For 7 crystals of space group P-6m2 that contain chlorine, the formation energy, lattice parameter a and density were calculated with LDA in SIESTA 5.4.2. The values are collected in the following table.

| crystal | formation energy (eV/atom) | a (Å) | density (g/cm³) |
|---|---|---|---|
| TaAsCl | -0.676 | 3.057 | 8.618 |
| WPCl | -0.180 | 2.993 | 8.455 |
| ReMoP2Cl2 | -0.002 | 2.969 | 7.187 |
| WMoP2Cl2 | -0.384 | 3.013 | 6.934 |
| Sn2SbCl | -0.414 | 4.291 | 5.670 |
| NbSbP2Cl2 | -0.304 | 3.191 | 4.952 |
| Na2NCl | -1.144 | 3.800 | 2.268 |

The largest lattice parameter a in the table belongs to Sn2SbCl (4.291 Å), the smallest to ReMoP2Cl2 (2.969 Å). Crystals with a larger lattice parameter a tend to have a lower formation energy. One counterexample is Sn2SbCl, whose lattice parameter a of 4.291 Å is larger than that of TaAsCl (3.057 Å). Its formation energy of -0.414 eV/atom is nevertheless higher than the -0.676 eV/atom found for TaAsCl.